The following table gives the band gaps for 10 crystals that contain rubidium. The values are results of PBE calculations run in Quantum ESPRESSO 7.5. Prior to these calculations, the structures had been relaxed with PBEsol. The mean atomic mass in the table is not a calculated result but follows directly from the chemical formula.

```
crystal         structure  mean atomic mass (u)  band gap (eV)
RbKTa2O6             Amm2                 58.25          2.174
RbLaTiO4             I4mm                 48.03          2.574
RbBr            rock salt                 82.69          4.377
RbNaLi2Cl6           Pmm2                 33.50          0.000
Rb2Pd3Te4            Fddd                111.18          0.428
CsRbO        half-Heusler                 78.13          1.712
RbYSeO               Pmm2                 67.34          0.866
RbKNb2O6             Amm2                 40.64          1.604
Cs3RbCuIrC4          P3m1                 78.80          0.891
CsRb3H4             Pm-3m                 49.17          2.446
```

For the crystals considered here, the band gap and the mean atomic mass vary largely independently of each other. The crystals RbBr and RbNaLi2Cl6 mark the two ends of the range in band gap, with 4.377 eV and 0.000 eV, respectively.

Band gaps from PBE generally fall short of measured band gaps.